### Crystals of space group P31m: elastic constant C33 and lattice parameter a

The following table gathers the elastic constant C33 and lattice parameter a of 11 crystals of space group P31m. All values come from calculations with PET-MAD-S 1.6, carried out in UPET 0.3.1.

| crystal | C33 (GPa) | a (Å) |
|---|---|---|
| Mg3TeS2 | 75.1 | 7.274 |
| Ga6SbAs5 | 139.6 | 7.013 |
| Al3Ga2InP6 | 167.8 | 6.767 |
| Al5GaP6 | 176.4 | 6.693 |
| Al6P5N | 203.8 | 6.468 |
| Si2SnC | 236.1 | 6.237 |
| Al2Ga3InN6 | 355.2 | 5.572 |
| Al5GaN6 | 366.9 | 5.402 |
| B6P5N | 492.2 | 5.362 |
| TiMoC | 343.6 | 5.236 |
| AlMoC | 362.9 | 5.134 |

In most cases, a crystal with a larger lattice parameter a has a lower elastic constant C33, though this should be read as a tendency rather than a strict rule. The tendency does not hold for Al5GaN6 and TiMoC. With a larger lattice parameter a (5.402 Å against 5.236 Å), Al5GaN6 still has a higher elastic constant C33 (366.9 GPa against 343.6 GPa). If we separate out the 4 crystals that contain nitrogen, their mean elastic constant C33 comes to 354.5 GPa, compared with 214.5 GPa for the others.